Using VASP 6.6.1 with PBEsol, the maximum zone-centre phonon frequency without LO shift and c-axis lattice thermal conductivity at 300 K were calculated for 8 crystals that contain lithium. The table below shows what came out.

```
crystal,"max. phonon at Γ, no LO shift (cm⁻¹)",c-axis lattice thermal conductivity at 300 K (W/(m K))
Li2CN2 (I4/mmm),2062,13.1
KLiMgTe2 (I-4m2),324,0.6
LiPN2 (I-42d),1037,42.7
LiBePS4 (I-4),575,7.1
LiBO2 (I-42d),956,35.3
Li4NCl (R-3m),619,2.7
BaLiP (P-6m2),381,4.3
CaLi2GeO4 (I-42m),702,5.0
```

The maximum zone-centre phonon frequency without LO shift spans a range from 324 cm⁻¹ for KLiMgTe2 up to 2062 cm⁻¹ for Li2CN2. These are the lowest and highest values in the table. As a rule, crystals with a higher c-axis lattice thermal conductivity at 300 K also have a higher maximum zone-centre phonon frequency without LO shift, though the rule does not hold in every case. LiPN2 does not follow this pattern. Its c-axis lattice thermal conductivity at 300 K of 42.7 W/(m K) is higher than the 13.1 W/(m K) of Li2CN2, yet its maximum zone-centre phonon frequency without LO shift, 1037 cm⁻¹, is lower than that of Li2CN2 (2062 cm⁻¹). We can split the table into two groups. The 3 crystals that contain nitrogen have an average maximum zone-centre phonon frequency without LO shift of 1239 cm⁻¹, and the other crystals average 588 cm⁻¹.